**A table of maximum gap near the Fermi level, maximum atomic spin moment, change in volume per atom and distance to the site's neighbours for point defects in crystals that contain scandium**

Here we present maximum gap near the Fermi level, maximum atomic spin moment, change in volume per atom and distance to the site's neighbours for 8 point defects in crystals that contain scandium, all calculated with PBEsol in VASP 6.6.1.

| crystal | crystal structure | defect | max. gap near the Fermi level (eV) | max. spin moment of an atom (μB) | change in volume (%) | mean distance to neighbours (Å) |
|---|---|---|---|---|---|---|
| ScAlGa2N4 | P-42m | Pb-doped, cell of 32 atoms | 1.4 | 0.130 | 3.489 | 2.2930 |
| NaScO2 | R-3m | Pb-doped, +4.5% biaxial strain in the (0001) plane, cell of 28 atoms | 3.1 | 0.142 | 3.068 | 2.5904 |
| Sc2Si2O7 | C2/m | Pb-doped, cell of 33 atoms | 3.1 | 0.256 | 2.622 | 2.3663 |
| Sc3InO6 | R3 | Pb-doped, cell of 40 atoms | 2.0 | 0.235 | 1.272 | 2.3412 |
| ScZnGaO4 | R3m | N-doped, cell of 28 atoms | 1.9 | 0.437 | 0.508 | 2.1155 |
| ScAlN2 | Cm | Fe-doped, +1.5% biaxial strain in the (10-10) plane, cell of 36 atoms | 1.1 | 3.573 | 0.226 | 1.9953 |
| LuScTa2O8 | P2 | Ir-doped, cell of 24 atoms | 2.0 | 1.071 | -0.518 | 1.9756 |
| La3ScO6 | R3 | Zr-doped, cell of 30 atoms | 3.4 | 0.342 | -1.550 | 2.1895 |

At the two ends of the distance to the site's neighbours range sit Pb-doped NaScO2, with 2.5904 Å, and Ir-doped LuScTa2O8, with 1.9756 Å. Crystals with a larger distance to the site's neighbours tend to have a smaller maximum atomic spin moment. An exception appears for Pb-doped Sc2Si2O7 and Pb-doped ScAlGa2N4, where Pb-doped Sc2Si2O7 has the larger distance to the site's neighbours (2.3663 Å against 2.2930 Å) but a larger maximum atomic spin moment (0.256 μB against 0.130 μB).